Crystals of space group P4/mmm: calculated maximum atomic spin moment and band gap on the k-point mesh

We calculated the maximum atomic spin moment and band gap on the k-point mesh of 9 crystals of space group P4/mmm with r2SCAN in VASP 6.6.1, and the table collects the results. The geometries come from an earlier relaxation with PBE+U. Zero stands for any gap under 0.1 eV. Unlike the other columns, the mean atomic mass comes directly from the formula, not from the calculations.

```
crystal     max. spin moment of an atom (μB)  mean atomic mass (u)  gap on the k-point mesh (eV)
K2MgMnF6                                4.59                  27.1                          3.63
K3Fe2NiF9                               3.73                  30.6                          0.00
Na3CdNi2F9                              1.77                  31.3                          2.17
Rb2CaCoF6                               2.75                  38.4                          1.46
Sr3V4CdO12                              0.74                  38.6                          0.00
Rb4VCuF8                                2.53                  43.5                          0.00
Cs2MgCoF6                               2.74                  46.3                          1.45
Cs2MnCoF6                               4.63                  49.4                          0.00
Cs4NiCuF8                               1.78                  57.6                          0.17
```

Of all entries, Cs2MnCoF6 has the largest maximum atomic spin moment (4.63 μB) and Sr3V4CdO12 has the smallest (0.74 μB). The maximum atomic spin moment does not follow the mean atomic mass in any clear way here. With mean atomic masses of 38.4 u and 38.6 u, Rb2CaCoF6 and Sr3V4CdO12 are almost equal in this respect. Their maximum atomic spin moments, 2.75 μB and 0.74 μB, are not.